The table below holds 13 crystals of space group Pbam that contain boron. Its columns give the formation energy and volume per atom. The values come from calculations with PBE in VASP 6.6.1. The mean atomic mass follows from the formula, not from the calculations.

| crystal | mean atomic mass (u) | formation energy (eV/atom) | volume per atom (Å³) |
|---|---|---|---|
| HoMnB4 | 43.9 | -0.67 | 9.48 |
| YMnB4 | 31.2 | -0.65 | 9.57 |
| ScCrB4 | 23.4 | -0.71 | 8.96 |
| ErCoB4 | 44.9 | -0.62 | 9.31 |
| NdCrB4 | 39.9 | -0.53 | 10.43 |
| NdCoB4 | 41.1 | -0.45 | 10.15 |
| TmMnB4 | 44.5 | -0.68 | 9.34 |
| Co3Ag2B2 | 59.2 | 0.23 | 10.81 |
| HoCoB4 | 44.5 | -0.61 | 9.39 |
| PrMnB3C | 40.0 | -0.26 | 10.07 |
| Sc2Cr5B2C2 | 36.0 | -0.20 | 10.27 |
| TbVB4 | 42.2 | -0.70 | 10.10 |
| SmMnB4 | 41.4 | -0.57 | 9.97 |

The formation energy and the volume per atom tend to go together. A higher formation energy mostly comes with a larger volume per atom. HoCoB4 and TbVB4 do not fit the tendency. HoCoB4 has a higher formation energy (-0.61 eV/atom, against -0.70 eV/atom for TbVB4). Its volume per atom is smaller all the same (9.39 Å³, against 10.10 Å³).